**Band gaps for a set of crystals that contain indium**

For 9 crystals that contain indium, the following table gives the band gaps as calculated with LDA in Quantum ESPRESSO. Before these calculations, the crystal structures are relaxed with PBEsol. We take the mean atomic mass directly from the formula rather than from the calculations.

```
crystal        structure  band gap (eV)  mean atomic mass (u)
InAgAu4               R3          0.000                 168.4
In4Ag3Au            P3m1          0.000                 122.5
GaInSbN             P3m1          0.000                  80.1
In2BAs3             P3m1          0.000                  77.5
Al2In3P5           I-4m2          1.113                  55.3
YScIn2N4            R-3m          0.973                  52.4
Y3Sc2InN6             Cm          0.549                  46.3
Al2GaInN4            I-4          2.070                  36.8
ScAl4Ga2InO12         P1          3.166                  30.0
```

Splitting the table, we find a mean band gap of 2.116 eV for the 3 crystals that contain aluminium and of 0.254 eV for the rest. Crystals with a larger band gap tend to have a lower mean atomic mass, though the relation is not strict. Al2In3P5 and Y3Sc2InN6 go against this tendency: Al2In3P5 has the larger band gap (1.113 eV against 0.549 eV), yet its mean atomic mass is higher (55.3 u against 46.3 u).

Calculations of this kind do not show whether all of these crystals can be made, and some of them exist only on paper.